## Crystals of two elements: electron–phonon coupling constant, Drude plasma energy, maximum zone-centre phonon frequency without LO shift and product of resistivity and mean free path

For 9 crystals of two elements, the table gives the electron–phonon coupling constant, Drude plasma energy, maximum zone-centre phonon frequency without LO shift and product of resistivity and mean free path as calculated with PBEsol in ABINIT 10.8.3.

```
crystal,electron–phonon coupling λ,Drude plasma energy (eV),"max. phonon at Γ, no LO shift (cm⁻¹)",resistivity × mean free path (×10⁻¹⁶ Ω m²)
ZrC (rock salt),0.17,3.21,442.3,30.524
TiC (rock salt),0.19,3.61,540.4,23.434
RuSi (CsCl type),0.15,5.70,240.0,17.357
ZrRu (CsCl type),0.17,4.97,191.7,15.706
NbC (rock salt),0.85,7.58,543.2,7.070
TaC (rock salt),0.74,8.30,565.0,6.958
TaMo (CsCl type),0.25,8.18,228.5,6.682
ZrN (rock salt),0.64,8.92,500.2,6.587
TiN (rock salt),0.63,7.92,536.7,5.962
```

TaC has the highest maximum zone-centre phonon frequency without LO shift in the table, 565.0 cm⁻¹, and ZrRu the lowest, 191.7 cm⁻¹. In most cases, a crystal with a higher maximum zone-centre phonon frequency without LO shift also has a larger electron–phonon coupling constant. Against this tendency, ZrC has a higher maximum zone-centre phonon frequency without LO shift than TaMo (442.3 cm⁻¹ against 228.5 cm⁻¹) and still a smaller electron–phonon coupling constant (0.17 against 0.25). TiC and TiN have nearly the same maximum zone-centre phonon frequency without LO shift (540.4 cm⁻¹ and 536.7 cm⁻¹), but clearly different values of electron–phonon coupling constant: 0.19 and 0.63. Grouping the crystals helps here: the 6 that have the rock-salt structure have a mean maximum zone-centre phonon frequency without LO shift of 521.3 cm⁻¹, the rest a mean of 220.1 cm⁻¹.